## Point defects in crystals that contain tantalum and their maximum atomic spin moment and gap between filled and empty levels

Each row of the table is one of 6 point defects in crystals that contain tantalum. The columns give the maximum atomic spin moment and gap between filled and empty levels. These are results of HSE06@PBE calculations in GPAW 26.7.0. The crystal structures were relaxed beforehand with LDA.

| crystal | crystal structure | defect | max. spin moment of an atom (μB) | gap between filled and empty levels (eV) |
|---|---|---|---|---|
| TaAlSi2O8 | I-4m2 | Si vacancy (site 2 of 2), cell of 23 atoms | 0.65 | 2.4 |
| Ta2O5 | Cmmm | N-doped, cell of 28 atoms | 0.26 | 2.1 |
| TaNbO5 | Pm | N-doped, cell of 28 atoms | 0.26 | 2.1 |
| LaTaO4 | Cmc2_1 | La vacancy, cell of 23 atoms | 0.28 | 2.0 |
| Rb3TaO8 | I-42m | F-doped, cell of 24 atoms | 0.20 | 1.9 |
| LaYTa2O8 | P2 | W-doped, cell of 24 atoms | 0.62 | 1.7 |

There is no clear link between the gap between filled and empty levels and the maximum atomic spin moment in this set. No crystal in the table has a maximum atomic spin moment above that of the Si vacancy in TaAlSi2O8, which is 0.65 μB. No crystal has one below that of F-doped Rb3TaO8, which is 0.20 μB.